## Mean nearest-neighbour distance, formation energy and effective electron mass of crystals that contain copper

The table lists mean nearest-neighbour distance, formation energy and effective electron mass for 13 crystals that contain copper, calculated with r2SCAN in the unnamed code.

| crystal | structure | mean nearest-neighbour distance (Å) | formation energy (eV/atom) | electron mass (mₑ) |
|---|---|---|---|---|
| NaCuH2O2 | C2 | 1.3372 | -1.021 | 1.05 |
| Na3LiCu4O4 | Imm2 | 1.9567 | -1.121 | 0.82 |
| SrCu4PbO4 | I-4m2 | 1.9579 | -1.123 | 0.70 |
| AlGaCu2O4 | P2/m | 1.8760 | -1.891 | 0.59 |
| AlGaCu2O4 | P2/c | 1.8777 | -1.893 | 0.58 |
| Al3CuP2Se2 | P-4m2 | 2.3836 | -0.745 | 0.41 |
| Al2CuAsS2 | I-4m2 | 2.3260 | -0.832 | 0.33 |
| Y2Cu2SeSO2 | Imma | 2.3248 | -2.226 | 0.32 |
| Cu4BrCl3 | P-43m | 2.3359 | -0.519 | 0.25 |
| AlGaCu2Te4 | I-4 | 2.5926 | -0.385 | 0.23 |
| Mg2AlCuTe4 | I-42m | 2.6663 | -0.719 | 0.18 |
| MgZnAlCuTe4 | I-4 | 2.6383 | -0.604 | 0.15 |
| Ga2Cu2SeS3 | C2 | 2.3042 | -0.688 | 0.15 |

The data show a tendency for a larger mean nearest-neighbour distance to go with a higher formation energy. Y2Cu2SeSO2 and NaCuH2O2 deviate from this tendency. Y2Cu2SeSO2 has the larger mean nearest-neighbour distance of the two (2.3248 Å against 1.3372 Å), yet its formation energy is lower than that of NaCuH2O2 (-2.226 eV/atom against -1.021 eV/atom). Y2Cu2SeSO2 and Ga2Cu2SeS3 have nearly the same mean nearest-neighbour distance (2.3248 Å and 2.3042 Å) but clearly different formation energies (-2.226 eV/atom and -0.688 eV/atom).